# Crystals of space group P-6m2: calculated basal-plane product of resistivity and mean free path and density of states near the Fermi level

For 19 crystals of space group P-6m2, we calculated the basal-plane product of resistivity and mean free path and density of states near the Fermi level using PBEsol as implemented in the unnamed code, and the results are collected here.

| crystal | basal-plane product of resistivity and mean free path (×10⁻¹⁶ Ω m²) | DOS within 0.2 eV of the Fermi level (states/eV per atom) |
|---|---|---|
| Ag3Ir | 7.0 | 0.681 |
| Cu2AgSb | 8.2 | 0.463 |
| Hf2TaN3 | 8.3 | 0.572 |
| TaNbSi2 | 12.2 | 0.833 |
| LaAlGe | 58.3 | 0.212 |
| Nb2VN3 | 40.9 | 0.145 |
| TaNbB2 | 55.1 | 0.152 |
| SrMgGe | 47.2 | 0.529 |
| IrMo3 | 6.2 | 0.940 |
| Pd3Pt | 3.9 | 2.166 |
| InCuAg2 | 11.4 | 0.257 |
| ZrWSi2 | 9.9 | 0.764 |
| Mo2AsP | 12.8 | 0.426 |
| NbRuN2 | 9.1 | 0.906 |
| In3Ag | 8.7 | 0.389 |
| ZrVC2 | 28.4 | 0.350 |
| Ru3Mo | 5.2 | 0.940 |
| Cu3Pt | 6.9 | 0.349 |
| TaSiC2 | 9.1 | 0.410 |

The density of states near the Fermi level and the basal-plane product of resistivity and mean free path broadly move in opposite directions: where the density of states near the Fermi level is higher, the basal-plane product of resistivity and mean free path is mostly smaller. Compare TaNbSi2 and Cu3Pt: the density of states near the Fermi level is higher for TaNbSi2 (0.833 states/eV per atom against 0.349 states/eV per atom), while the basal-plane product of resistivity and mean free path of TaNbSi2 is larger (12.2 ×10⁻¹⁶ Ω m² against 6.9 ×10⁻¹⁶ Ω m²). Among these crystals, LaAlGe has the largest basal-plane product of resistivity and mean free path (58.3 ×10⁻¹⁶ Ω m²) and Pd3Pt the smallest (3.9 ×10⁻¹⁶ Ω m²).